# Calculated values of volume per atom, band gap and effective electron mass for crystals of space group C2

For 10 crystals of space group C2, the following table gives the volume per atom, band gap and effective electron mass. These values come from calculations with r2SCAN, carried out in VASP.

| crystal | volume per atom (Å³) | band gap (eV) | electron mass (mₑ) |
|---|---|---|---|
| Al2In4Sb3As3 | 29.60 | 0.59 | 0.046 |
| In2Ag2TeS3 | 26.67 | 0.73 | 0.109 |
| Al3InAg4Se8 | 25.39 | 1.33 | 0.146 |
| Al8Ga2SbAs5P4 | 22.43 | 1.52 | 0.392 |
| Cs2AlGaS4 | 31.36 | 3.80 | 0.394 |
| BeAg2SiS4 | 19.43 | 1.61 | 0.420 |
| Ge2SnS6 | 24.80 | 2.01 | 0.468 |
| Si2GeSnO8 | 15.10 | 4.11 | 0.592 |
| V4WMoO16 | 12.92 | 1.18 | 0.930 |
| La2TaNbO8 | 13.84 | 4.21 | 2.834 |

La2TaNbO8 stands out with a band gap of 4.21 eV, the largest in the table, while the band gap of Al2In4Sb3As3, at 0.59 eV, is the smallest. On the whole, the effective electron mass and the band gap rise together: where the effective electron mass is larger, the band gap is mostly larger too, with some exceptions. Compare V4WMoO16 with Cs2AlGaS4: V4WMoO16 has the larger effective electron mass, 0.930 mₑ against 0.394 mₑ, while its band gap of 1.18 eV is smaller than the 3.80 eV of Cs2AlGaS4. The 3 crystals that contain indium have a mean band gap of 0.88 eV, compared with 2.63 eV for the remaining ones. A close similarity in effective electron mass does not guarantee one in band gap. Al8Ga2SbAs5P4 (0.392 mₑ) and Cs2AlGaS4 (0.394 mₑ) are a case in point, with a band gap of 1.52 eV and 3.80 eV.